## Computed electron affinity, ionisation energy and band gap for a set of films that contain sodium

The table lists the electron affinity, ionisation energy and band gap of 16 films that contain sodium. We calculate all values with LDA in CP2K. Before computing these values, we optimize the structures with PBEsol.

```
crystal         crystal structure    film  electron affinity (eV)  ionisation energy (eV)  band gap (eV)
Na3AsS4(001)                I-43m  14.0 Å                    4.45                    5.95          1.493
NaBiTe2(11-20)                R3m  10.5 Å                    4.28                    5.16          0.880
NaAgCl2(110)               P4/mmm   8.3 Å                    4.16                    5.28          1.128
NaSbTe2(11-20)               R-3m   8.7 Å                    4.01                    4.80          0.794
NaScSi2O6(001)               C2/c  10.3 Å                    3.78                    5.92          2.146
NaLaCd4P4(100)               P2/m  14.0 Å                    3.75                    4.55          0.797
Na3PS4(001)                 I-43m  17.3 Å                    3.66                    5.78          2.129
NaBS2(110)                 P2_1/c   8.5 Å                    3.19                    5.18          1.991
NaSnN(11-20)               P6_3mc   8.3 Å                    3.02                    3.61          0.591
NaTlGeF6(110)               F-43m   8.8 Å                    2.82                    7.93          5.106
Na6BiSb(11-20)              P-6m2   5.4 Å                    2.75                    3.15          0.403
NaSc2AgO4(010)               C2/m   8.0 Å                    2.56                    5.15          2.590
Na3VO4(100)                 I-42m   5.0 Å                    2.04                    4.65          2.608
NaC(110)                 I4_1/acd  11.9 Å                    1.95                    5.13          3.182
NaN3(100)                    C2/m  17.7 Å                    1.80                    5.76          3.964
K3Na2Cl5(010)                Immm  12.1 Å                    1.74                    6.52          4.774
```

The band gap and the ionisation energy follow a common trend: where the band gap is larger, the ionisation energy is usually higher too. Compared with NaAgCl2(110), Na3VO4(100) has a larger band gap (2.608 eV against 1.128 eV), yet a lower ionisation energy (4.65 eV against 5.28 eV), contrary to the trend.